## Crystals that contain hafnium: elastic constant C44 and bulk modulus

We calculated elastic constant C44 and bulk modulus for 17 crystals that contain hafnium. The method was PBEsol. The program was VASP. The results are listed below.

```json
[
  {"crystal": "Hf2WCN2", "structure": "P3m1", "C44 (GPa)": 141.4, "bulk modulus (GPa)": 296},
  {"crystal": "HfTi2CN2", "structure": "I4/mmm", "C44 (GPa)": 178.0, "bulk modulus (GPa)": 276},
  {"crystal": "Zr2HfN3", "structure": "I4/mmm", "C44 (GPa)": 124.0, "bulk modulus (GPa)": 276},
  {"crystal": "HfVN2", "structure": "P4/mmm", "C44 (GPa)": 126.6, "bulk modulus (GPa)": 274},
  {"crystal": "Zr2HfCN2", "structure": "I4/mmm", "C44 (GPa)": 154.4, "bulk modulus (GPa)": 264},
  {"crystal": "HfTiCO", "structure": "P4/mmm", "C44 (GPa)": 113.1, "bulk modulus (GPa)": 259},
  {"crystal": "ZrHf2C2N", "structure": "P3m1", "C44 (GPa)": 208.4, "bulk modulus (GPa)": 259},
  {"crystal": "Hf3InN4", "structure": "Pm-3m", "C44 (GPa)": 90.1, "bulk modulus (GPa)": 242},
  {"crystal": "HfNi2", "structure": "cubic Laves", "C44 (GPa)": 98.2, "bulk modulus (GPa)": 197},
  {"crystal": "HfPbO3", "structure": "cubic perovskite", "C44 (GPa)": 73.0, "bulk modulus (GPa)": 181},
  {"crystal": "HfAl2Ru", "structure": "F-43m", "C44 (GPa)": 103.3, "bulk modulus (GPa)": 165},
  {"crystal": "HfNiGe", "structure": "P6_3mc", "C44 (GPa)": 107.5, "bulk modulus (GPa)": 163},
  {"crystal": "Hf2Al3Pd", "structure": "R-3m", "C44 (GPa)": 79.9, "bulk modulus (GPa)": 143},
  {"crystal": "Hf2AlC", "structure": "R-3m", "C44 (GPa)": 87.2, "bulk modulus (GPa)": 141},
  {"crystal": "LiHfAlPd", "structure": "F-43m", "C44 (GPa)": 105.9, "bulk modulus (GPa)": 129},
  {"crystal": "HfCd2", "structure": "cubic Laves", "C44 (GPa)": 51.5, "bulk modulus (GPa)": 106},
  {"crystal": "SrHfS3", "structure": "cubic perovskite", "C44 (GPa)": 28.9, "bulk modulus (GPa)": 83}
]
```

The bulk modulus ranges from 83 GPa for SrHfS3 to 296 GPa for Hf2WCN2. A higher bulk modulus tends to go with a higher elastic constant C44. HfPbO3 and LiHfAlPd run against this tendency. The bulk modulus of HfPbO3 is higher, at 181 GPa against 129 GPa. Yet its elastic constant C44 is lower, at 73.0 GPa against 105.9 GPa. A further case runs against the tendency. For Zr2HfN3, the bulk modulus is 276 GPa, and for ZrHf2C2N it is 259 GPa. The elastic constant C44 of Zr2HfN3 is lower, at 124.0 GPa compared to 208.4 GPa for ZrHf2C2N.